**Table of maximum shift of a host atom and maximum gap near the Fermi level for point defects in crystals that contain bismuth**

This entry gives maximum shift of a host atom and maximum gap near the Fermi level for 15 point defects in crystals that contain bismuth. The values come from r2SCAN calculations in VASP.

```
crystal	crystal structure	defect	max. shift of a host atom (Å)	max. gap near the Fermi level (eV)
SrBi2O6	P-31m	Sr-on-Bi antisite, cell of 27 atoms	0.257	1.22
NaBiF6	Fm-3m	Bi interstitial, cell of 33 atoms	0.454	4.14
NaTi2BiO6	R3	Na vacancy, cell of 39 atoms	0.148	2.41
BiSbO4	C2/c	O vacancy (3-fold site), cell of 35 atoms	0.440	2.27
ScBiSO2	P-6m2	Sc-on-Bi antisite, cell of 30 atoms	0.169	2.17
B3BiO6	C2	B vacancy (4-fold site), cell of 29 atoms	0.237	2.62
BiSbTe3	–	Te vacancy (next to 3 Bi and 3 Sb), sheet, cell of 19 atoms	0.542	0.45
Na3BiSe4	I-43m	Bi vacancy, cell of 31 atoms	2.347	0.71
Bi2Sb2Te5S	–	Te vacancy (site 3 of 5), sheet, cell of 19 atoms	0.289	0.54
BiSb3Te3S3	–	S-on-Te antisite (site 1 of 3), sheet, cell of 20 atoms	0.107	0.95
Mg2BiSb3O12	Cmm2	Mg vacancy (site 1 of 2), cell of 35 atoms	0.094	0.63
Na3Bi	Fm-3m	Na vacancy (next to 4 Bi and 4 Na), cell of 31 atoms	1.022	0.37
SnBiSbS4	–	Bi-on-Sb antisite, sheet, cell of 28 atoms	0.247	0.91
BiAsO4	P2_1/c	H interstitial, cell of 25 atoms	0.540	1.53
Cs2AgBiF6	Fm-3m	Ag-on-Cs antisite, cell of 30 atoms	0.889	2.74
```

The maximum shift of a host atom of the Bi vacancy in Na3BiSe4 is 2.347 Å, the largest here. The maximum shift of a host atom of the Mg vacancy in Mg2BiSb3O12 is 0.094 Å, the smallest here. The maximum gap near the Fermi level does not follow the maximum shift of a host atom in any clear way in these data. The 4 crystals that contain sodium have a mean maximum shift of a host atom of 0.993 Å. The others have a mean maximum shift of a host atom of 0.346 Å.